Films with (001) faces compared by density of states near the Fermi level and work function

The density of states near the Fermi level and work function of 18 films with (001) faces were calculated with rev-vdW-DF2, using CP2K, and are collected in the table. The crystal structures had previously been relaxed with PBE.

```
crystal        crystal structure    film  DOS within 0.2 eV of the Fermi level (states/eV per atom)  work function (eV)
TiSi(001)                   Pnma  10.0 Å                                                        0.9                4.13
IrRu(001)                   Pmmn  19.0 Å                                                        1.2                5.08
PdSe2(001)                  Pa-3  12.5 Å                                                        0.5                5.09
TiVSi4(001)                 P2/c   8.1 Å                                                        0.6                4.46
TiPt8(001)                I4/mmm   7.9 Å                                                        1.0                5.43
Ti2Pd3(001)                 Cmcm   6.9 Å                                                        1.0                4.30
TiSi2(001)                  Cmcm  12.5 Å                                                        0.3                4.72
ZrHfN2(001)                 Pmmn  16.5 Å                                                        0.3                3.53
PdSi(001)                   Pnma  12.4 Å                                                        0.5                4.62
TiCoSi(001)                 Pnma   6.9 Å                                                        1.2                3.81
PtW(001)                    Pmma   5.0 Å                                                        0.8                5.34
PdGe(001)                   Pnma   6.3 Å                                                        0.5                4.50
HfTiSi4(001)                C2/m  21.7 Å                                                        0.2                4.49
Nb(001)                      bcc  13.2 Å                                                        1.1                3.75
TiN(001)               rock salt  10.6 Å                                                        0.4                3.17
BaAgO2(001)                 Cmcm   6.6 Å                                                        0.4                3.72
AuSn4(001)                  Ccce   6.7 Å                                                        0.5                4.11
Ta2NbSi6(001)               C222  19.8 Å                                                        0.6                4.56
```

The largest work function belongs to TiPt8(001) (5.43 eV) and the smallest to TiN(001) (3.17 eV). No consistent trend connects the density of states near the Fermi level with the work function in the table.